Point defects in crystals that contain zirconium: distance to the site's neighbours, density of states near the Fermi level and change in volume per atom

The following table gathers 8 point defects in crystals that contain zirconium. For each of them, the distance to the site's neighbours, density of states near the Fermi level and change in volume per atom were obtained by calculation with r2SCAN in VASP.

```json
[
  {"crystal": "Zr4HfTi2N7", "crystal structure": "Cm", "defect": "14.3% C", "mean distance to neighbours (Å)": 2.24, "DOS within 0.4 eV of the Fermi level (states/eV per atom)": 0.3, "change in volume (%)": 1.164},
  {"crystal": "ZrTiCN", "crystal structure": "R3m", "defect": "B-doped, cell of 28 atoms", "mean distance to neighbours (Å)": 2.27, "DOS within 0.4 eV of the Fermi level (states/eV per atom)": 0.3, "change in volume (%)": 0.840},
  {"crystal": "Zr2CN", "crystal structure": "P4/mmm", "defect": "16.7% Hf", "mean distance to neighbours (Å)": 2.32, "DOS within 0.4 eV of the Fermi level (states/eV per atom)": 0.2, "change in volume (%)": -0.859},
  {"crystal": "ZrTi2CN2", "crystal structure": "I4mm", "defect": "S-doped, cell of 30 atoms", "mean distance to neighbours (Å)": 2.41, "DOS within 0.4 eV of the Fermi level (states/eV per atom)": 0.3, "change in volume (%)": 3.958},
  {"crystal": "ZrW2", "crystal structure": "cubic Laves", "defect": "Nb-doped, cell of 24 atoms", "mean distance to neighbours (Å)": 2.73, "DOS within 0.4 eV of the Fermi level (states/eV per atom)": 0.5, "change in volume (%)": 0.498},
  {"crystal": "ZrHfTi2Si8", "crystal structure": "Pm", "defect": "Ta-doped, cell of 24 atoms", "mean distance to neighbours (Å)": 2.74, "DOS within 0.4 eV of the Fermi level (states/eV per atom)": 0.3, "change in volume (%)": 0.154},
  {"crystal": "ZrCo2", "crystal structure": "cubic Laves", "defect": "25% Nb", "mean distance to neighbours (Å)": 2.83, "DOS within 0.4 eV of the Fermi level (states/eV per atom)": 1.2, "change in volume (%)": -1.777},
  {"crystal": "ZrTi2O", "crystal structure": "Cmmm", "defect": "25% W", "mean distance to neighbours (Å)": 3.04, "DOS within 0.4 eV of the Fermi level (states/eV per atom)": 0.7, "change in volume (%)": -4.463}
]
```

On the whole, the change in volume per atom is smaller where the distance to the site's neighbours is larger. This is a tendency, not a strict law. Compare S-doped ZrTi2CN2 with B-doped ZrTiCN. The distance to the site's neighbours is 2.41 Å for S-doped ZrTi2CN2 and 2.27 Å for B-doped ZrTiCN, so that of S-doped ZrTi2CN2 is larger. Even so, the change in volume per atom of S-doped ZrTi2CN2, 3.958 %, is larger than that of B-doped ZrTiCN, 0.840 %. The comparison of Nb-doped ZrW2 with Zr2CN with 16.7% Hf likewise runs against the trend. The distance to the site's neighbours of Nb-doped ZrW2 is larger (2.73 Å versus 2.32 Å), but its change in volume per atom of 0.498 % is larger than the -0.859 % of Zr2CN with 16.7% Hf. The largest change in volume per atom in the table belongs to S-doped ZrTi2CN2 (3.958 %), the smallest to ZrTi2O with 25% W (-4.463 %). Among the 4 crystals that contain nitrogen, the mean change in volume per atom is 1.276 %. The remaining crystals have a mean of -1.397 %.